## Calculated band gap, volume per atom and density of crystals of four elements

The values below are calculated, not measured. They give the band gap, volume per atom and density of 10 crystals of four elements, from PBE+D3 runs in CP2K 2026.2. The mean atomic mass is not a calculated result. It follows from the formula.

```
crystal              band gap (eV)  volume per atom (Å³)  mean atomic mass (u)  density (g/cm³)
AlGaSbN (Pmm2)                0.00                  18.7                  58.1              5.2
GaIn5Sb5As (Cm)               0.00                  33.7                 110.6              5.5
In2Ag4SnSb (Pmm2)             0.00                  22.0                 112.7              8.5
Ba2SbPO6 (Fm-3m)              1.82                  13.7                  52.3              6.4
Zn2InCuSe4 (I-42m)            0.27                  23.8                  78.1              5.5
Al2In4Sb3As3 (P3m1)           0.00                  30.4                  91.9              5.0
Li2H2SO5 (P2_1)               5.69                  10.1                  12.8              2.1
Al2In4SbP5 (Pm)               0.16                  25.4                  65.8              4.3
ZnCuSn2O4 (I4mm)              0.00                  16.5                  53.8              5.4
SrCa2SnF8 (P4mm)              3.75                  16.0                  36.5              3.8
```

In most cases, a crystal with a higher mean atomic mass has a smaller band gap. This is a tendency, not a law. Compare Zn2InCuSe4 and ZnCuSn2O4: mean atomic mass 78.1 u and 53.8 u, band gap 0.27 eV and 0.00 eV. Here the crystal with the higher mean atomic mass has the larger band gap, against the trend. Of the crystals here, 5 contain indium. For them the mean band gap is 0.09 eV, against 2.25 eV for the others.